Calculated refractive index at 589 nm and median optical transition energy for crystals that contain oxygen

The table below covers 9 crystals that contain oxygen. The refractive index at 589 nm and median optical transition energy in it were calculated with r2SCAN+rVV10 (shifted to the HSE06 gap), using VASP. The mean atomic mass column is just worked out from the formula of each crystal.

```
crystal     structure  refractive index at 589 nm  median optical transition energy (eV)  mean atomic mass (u)
Lu2Ge2O5        P-3m1                         2.8                                    6.1                  63.9
Mg2ZnSn3O6         Pm                         2.5                                    6.0                  47.2
GePb5O8           P-1                         2.5                                    6.4                  88.3
SiPb5O8           P-1                         2.5                                    6.5                  85.1
MoO3           P2_1/m                         2.4                                    7.1                  36.0
SnPb5O8           P-1                         2.3                                    6.5                  91.6
PdGeO3           C2/m                         2.2                                    8.5                  45.4
ScFeO3           P4mm                         2.1                                    8.3                  29.8
Ge2O3             R-3                         2.0                                    9.1                  38.7
```

The refractive index at 589 nm spans from 2.0 for Ge2O3 up to 2.8 for Lu2Ge2O5. A crystal with a higher refractive index at 589 nm here usually has a lower median optical transition energy, though it isn't a strict rule. Not every crystal fits, though. Lu2Ge2O5 has a refractive index at 589 nm of 2.8 against 2.5 for Mg2ZnSn3O6, but its median optical transition energy, at 6.1 eV, is higher than the 6.0 eV of Mg2ZnSn3O6.